Crystals that contain oxygen: minimum direct gap and effective electron mass

For 8 crystals that contain oxygen I give here the minimum direct gap and effective electron mass. The values come from my own calculations with PBE+U, run in VASP. The structures used here had been relaxed beforehand with PBEsol, not with the method of the calculations themselves. Of the quantities listed, only the mean atomic mass is not a calculated value, because it is given by the formula.

```
crystal	structure	minimum direct gap (eV)	mean atomic mass (u)	electron mass (mₑ)
Cd2SeSO8	Amm2	2.597	38.65	0.42
Mg2HfTiO6	P4/mmm	1.180	37.10	0.27
GaInCu2O4	P-3m1	1.753	46.95	0.37
Mg2SeSO8	Amm2	3.724	23.97	0.68
K2TaVO6	Amm2	2.509	40.61	0.77
Li12Ga4SO11	Amm2	1.911	20.37	0.51
Li2NbBiO6	R-3	1.775	41.18	0.68
Ca3Ti2SnO9	Cmmm	3.287	31.91	1.25
```

No crystal here exceeds the effective electron mass of Ca3Ti2SnO9, which is 1.25 mₑ, and none falls below that of Mg2HfTiO6, which is 0.27 mₑ. Where one crystal has a larger minimum direct gap than another, its effective electron mass is usually larger too. Compare Cd2SeSO8 and Li2NbBiO6. Although the minimum direct gap of Cd2SeSO8 (2.597 eV) is larger than that of Li2NbBiO6 (1.775 eV), the effective electron mass of Cd2SeSO8 (0.42 mₑ) is smaller than that of Li2NbBiO6 (0.68 mₑ).